## Band gaps calculated for crystals of four elements

The following table gives band gaps for 15 crystals of four elements. The values were obtained with r2SCAN, as implemented in GPAW. Structural relaxation was done separately, with PBE, before these calculations. Only the chemical formula is needed for the mean atomic mass, so it is not a result of the calculations.

```
crystal     structure  band gap (eV)  mean atomic mass (u)
K2ZrB2O6         R-3m           4.09                    26
Li2H2SO            Pm           3.70                    11
CaTi2PbO6        Pmm2           2.78                    44
LuGa2InO6          R3           2.68                    53
SrTi2PbO6        I4mm           2.38                    49
ZnCdSeS          Pmm2           1.35                    72
LiTa2CuO6          R3           1.25                    53
In2CuAgS4         I-4           0.32                    66
InBAsP           P3m1           0.00                    58
AlCuWMo         F-43m           0.00                    93
MnCu2SnS4       I-42m           0.00                    54
Al7Pt3WMo        P312           0.00                    88
NiPtRu2Ge4         Pm           0.00                    93
Fe2CoRhN       P4/mmm           0.00                    58
La2MnCoO6       Fm-3m           0.00                    49
```

LuGa2InO6 and MnCu2SnS4 have almost the same mean atomic mass (53 u and 54 u) but clearly different band gap (2.68 eV and 0.00 eV). In general, the band gap is smaller where the mean atomic mass is higher. The tendency fails for ZnCdSeS and La2MnCoO6. Although ZnCdSeS has the higher mean atomic mass, 72 u against 49 u, its band gap of 1.35 eV is larger than the 0.00 eV of La2MnCoO6. The same holds for In2CuAgS4 relative to MnCu2SnS4: the mean atomic mass is higher for In2CuAgS4 (66 u vs. 54 u), whereas the band gap is larger (0.32 eV vs. 0.00 eV). The mean band gap is 2.41 eV for the 7 crystals that contain oxygen and 0.21 eV for all others.